Calculations with PBE+U, carried out in VASP, yielded the formation energy and net spin moment per atom of the 10 crystals that contain titanium shown in the table.

<table>
<tr><th>crystal</th><th>structure</th><th>formation energy (eV/atom)</th><th>net moment per atom (μB)</th></tr>
<tr><td>GdTiSb3</td><td>Pbcm</td><td>-0.67</td><td>0.00</td></tr>
<tr><td>TiTlCoO4</td><td>Pnma</td><td>-2.03</td><td>0.00</td></tr>
<tr><td>TiFeAgO4</td><td>Imma</td><td>-2.08</td><td>0.00</td></tr>
<tr><td>TiAl2Ni3O8</td><td>Pmc2_1</td><td>-2.41</td><td>0.43</td></tr>
<tr><td>MgTi4Co3O12</td><td>Im-3</td><td>-2.70</td><td>0.45</td></tr>
<tr><td>Ba3TiV2O9</td><td>P-3m1</td><td>-3.09</td><td>0.13</td></tr>
<tr><td>Ti3MnO7</td><td>P2_1/m</td><td>-3.22</td><td>0.00</td></tr>
<tr><td>EuTiSi2O7</td><td>Cmcm</td><td>-3.38</td><td>0.64</td></tr>
<tr><td>CsTiMnF7</td><td>Cmcm</td><td>-3.39</td><td>0.50</td></tr>
<tr><td>Eu4Hf3TiO12</td><td>P4/mmm</td><td>-3.69</td><td>1.40</td></tr>
</table>

Crystals with a higher formation energy tend to have a smaller net spin moment per atom. One departure is seen for TiAl2Ni3O8, whose formation energy of -2.41 eV/atom is higher than the -3.22 eV/atom of Ti3MnO7, while its net spin moment per atom of 0.43 μB is larger than the 0.00 μB of Ti3MnO7.

The ability to make all of these crystals is not demonstrated by such calculations, and some of them are known only on paper.